Transverse speed of sound and maximum zone-centre phonon frequency without LO shift of crystals of three elements

Below are 11 crystals of three elements. Their transverse speed of sound and maximum zone-centre phonon frequency without LO shift come from calculations with PBE in CP2K.

```
crystal                    transverse speed of sound (km/s)  max. phonon at Γ, no LO shift (cm⁻¹)
In2AsP (P3m1)                                          2.33                                288.33
Cd3Hg2Te5 (R3m)                                        1.40                                145.18
NbWMo2 (Heusler)                                       3.06                                244.55
LaLuO3 (P6_3/mmc)                                      2.85                                578.03
Hf4ZnPt (C2/m)                                         2.02                                171.53
AgWO3 (cubic perovskite)                               2.62                                588.59
SiGe2Pb (P-4m2)                                        2.23                                338.93
TaNbMo2 (Pmmm)                                         2.56                                247.40
CaNbO3 (cubic perovskite)                              3.83                                630.52
ZnCd2S3 (P3m1)                                         2.12                                308.91
LaPtBi (half-Heusler)                                  1.80                                128.91
```

The transverse speed of sound and the maximum zone-centre phonon frequency without LO shift tend to rise together. A crystal with a higher transverse speed of sound usually has a higher maximum zone-centre phonon frequency without LO shift too. NbWMo2 does not fit the trend when compared with SiGe2Pb. It has the higher transverse speed of sound of the two (3.06 km/s and 2.23 km/s). However, its maximum zone-centre phonon frequency without LO shift is lower (244.55 cm⁻¹ and 338.93 cm⁻¹). Taking only the 3 crystals that contain niobium, the mean transverse speed of sound is 3.15 km/s. Taking all the others, it is 2.17 km/s. The highest transverse speed of sound belongs to CaNbO3, with 3.83 km/s. The lowest transverse speed of sound belongs to Cd3Hg2Te5, with 1.40 km/s.